**A comparison of sheets that contain tungsten by layer spacing and mean nearest-neighbour distance**

My calculations with PET-OMAD-S+D3(BJ) in UPET gave the layer spacing and mean nearest-neighbour distance of the 7 sheets that contain tungsten shown in the table.

```
crystal                   form  layer spacing (Å)  mean nearest-neighbour distance (Å)
WTeSe                 3 layers               6.47                                2.582
WSe2                  3 layers               6.24                                2.512
WTeS     turned 180°, S over W               6.28                                2.505
WSeS                  4 layers               6.02                                2.432
W2SeS3                2 layers               5.98                                2.408
WS2                   4 layers               5.90                                2.389
WMo2S6                4 layers               5.82                                2.382
```

Of all the crystals in the table, WTeSe has the largest mean nearest-neighbour distance (2.582 Å) and WMo2S6 the smallest (2.382 Å). There is a rough trend in the table. The crystals with a larger layer spacing usually also have a larger mean nearest-neighbour distance. An example that breaks the pattern is WTeS compared with WSe2. Its layer spacing (6.28 Å) is larger than that of WSe2 (6.24 Å), and still its mean nearest-neighbour distance (2.505 Å) is smaller than the 2.512 Å of WSe2.